### Mean nearest-neighbour distance and formation energy of crystals of space group P-6m2 that contain nitrogen

For 6 crystals of space group P-6m2 that contain nitrogen, the table gives the mean nearest-neighbour distance and formation energy as calculated with PBEsol using SIESTA 5.4.2. Unlike the other columns, the mean atomic mass follows directly from the formula.

```
crystal  mean nearest-neighbour distance (Å)  mean atomic mass (u)  formation energy (eV/atom)
HfNbN2                                  2.21                    75                     -1.8286
ZrNbN2                                  2.22                    53                     -1.8179
TiNbN2                                  2.17                    42                     -1.7075
TaVN2                                   2.12                    65                     -1.5394
HfTaN2                                  2.21                    97                     -1.6522
MgZnNF                                  2.03                    31                     -1.5266
```

As a rule, the formation energy is lower where the mean nearest-neighbour distance is larger, with some exceptions. Compared with HfNbN2, ZrNbN2 has the larger mean nearest-neighbour distance (2.22 Å against 2.21 Å) and still the higher formation energy (-1.8179 eV/atom against -1.8286 eV/atom). At -1.5266 eV/atom, the formation energy of MgZnNF is the highest in the table. That of HfNbN2, at -1.8286 eV/atom, is the lowest.